Calculated mean nearest-neighbour distance and estimated Vickers hardness for crystals of four elements

The mean nearest-neighbour distance and estimated Vickers hardness in the following table were computed in SevenNet 0.13.0 with SevenNet-0, for 9 crystals of four elements.

\begin{tabular}{lrr}
\hline
crystal & mean nearest-neighbour distance (Å) & estimated Vickers hardness (GPa) \\
\hline
Al4In4P7N (Cm) & 2.3251 & 4.3 \\
Al12SbAs2P9 (Cm) & 2.3894 & 5.0 \\
Al6Sb2AsP3 (Pm) & 2.4304 & 4.2 \\
Ga3InSb2P2 (Cm) & 2.4897 & 2.8 \\
Ga3In3As5P (P1) & 2.5077 & 3.4 \\
Ga3InSb2As2 (Pm) & 2.5859 & 2.6 \\
In6Sb2AsP3 (Cm) & 2.6345 & 2.2 \\
GaIn4Sb2As3 (Cm) & 2.6582 & 2.3 \\
GaIn4Sb3As2 (Cm) & 2.6904 & 2.1 \\
\hline
\end{tabular}

Looking down the columns, the crystals with the higher estimated Vickers hardness usually have the smaller mean nearest-neighbour distance. Compare Al12SbAs2P9 and Al4In4P7N: the estimated Vickers hardness is higher for Al12SbAs2P9 (5.0 GPa, against 4.3 GPa), but the mean nearest-neighbour distance is larger (2.3894 Å, against 2.3251 Å).

On average, the estimated Vickers hardness is 4.5 GPa for the 3 crystals that contain aluminium and 2.6 GPa for the remaining ones. The estimated Vickers hardness ranges from 2.1 GPa for GaIn4Sb3As2 to 5.0 GPa for Al12SbAs2P9.